Exercise: comparing band gap and mean nearest-neighbour distance across crystals of space group Pmm2 that contain sulfur

For this exercise, 18 crystals of space group Pmm2 that contain sulfur were calculated with r2SCAN in VASP, and the table gives their band gap and mean nearest-neighbour distance. The mean atomic mass is taken from the formula, not computed in the calculations.

| crystal | band gap (eV) | mean nearest-neighbour distance (Å) | mean atomic mass (u) |
|---|---|---|---|
| TlCuSeS | 0.00 | 2.411 | 94.74 |
| ScAgTeS | 0.23 | 2.577 | 78.12 |
| InCuSeS | 0.23 | 2.389 | 72.35 |
| Mg2Zn2SeS3 | 2.79 | 2.386 | 44.32 |
| YCuSO | 0.22 | 2.184 | 50.13 |
| GaCuSeS | 0.53 | 2.322 | 61.08 |
| CdPbSeS | 1.15 | 2.670 | 107.66 |
| MgPbSeS | 0.91 | 2.602 | 85.63 |
| K2In2TeSO2 | 0.00 | 2.376 | 62.44 |
| K2Ga2TeSO2 | 0.00 | 2.235 | 51.16 |
| KAlTeS | 0.33 | 2.585 | 56.44 |
| AlCuSeS | 1.56 | 2.309 | 50.39 |
| Zn2Cd2Te2SeS | 0.96 | 2.531 | 90.23 |
| ZnPbSeS | 0.68 | 2.522 | 95.90 |
| ZnHgSeS | 0.50 | 2.440 | 94.25 |
| Mg3ZnSeS3 | 3.28 | 2.417 | 39.18 |
| CdHg3Te3S | 0.00 | 2.712 | 141.13 |
| MgSnSeS | 0.00 | 2.657 | 63.51 |

On the whole, a higher mean atomic mass goes with a larger mean nearest-neighbour distance in this table. Check TlCuSeS and KAlTeS for yourself. TlCuSeS has the higher mean atomic mass (94.74 u, against 56.44 u for KAlTeS), yet its mean nearest-neighbour distance (2.411 Å) is smaller than that of KAlTeS (2.585 Å). Likewise, GaCuSeS and Mg3ZnSeS3 do not follow the tendency. For GaCuSeS we find a mean atomic mass of 61.08 u and a mean nearest-neighbour distance of 2.322 Å, for Mg3ZnSeS3 a mean atomic mass of 39.18 u and a mean nearest-neighbour distance of 2.417 Å. So GaCuSeS has the higher mean atomic mass, while its mean nearest-neighbour distance is smaller. Consider AlCuSeS 2.309 Å, GaCuSeS 2.322 Å, InCuSeS 2.389 Å, TlCuSeS 2.411 Å. Here a single element moves down its group, and the mean nearest-neighbour distance grows at each step. The mean nearest-neighbour distance ranges from 2.184 Å for YCuSO up to 2.712 Å for CdHg3Te3S.